I calculated the volume per atom, density and formation energy of 8 crystals of two elements with RPBE, using SIESTA 5.4.2, and the values are collected below.

```
crystal,structure,volume per atom (Å³),density (g/cm³),formation energy (eV/atom)
AlN,zinc blende,10.762,3.16,-1.370
MgO,rock salt,10.086,3.32,-2.693
SnO2,P6_222,23.740,3.51,-0.998
GaAs,wurtzite,25.030,4.80,-0.370
NiSi,P2_13,11.814,6.10,-0.357
Nb7Ni6,R-3m,14.829,8.64,-0.207
PtSi,Pnma,15.602,11.88,-0.618
LiAu4,R-3m,17.894,14.75,-0.182
```

The formation energy ranges from −2.693 eV/atom for MgO to −0.182 eV/atom for LiAu4. Most crystals with a higher formation energy also have a higher density. NiSi and PtSi go against this. NiSi has the higher formation energy of the two (−0.357 eV/atom against −0.618 eV/atom), but its density of 6.10 g/cm³ is lower than the 11.88 g/cm³ of PtSi.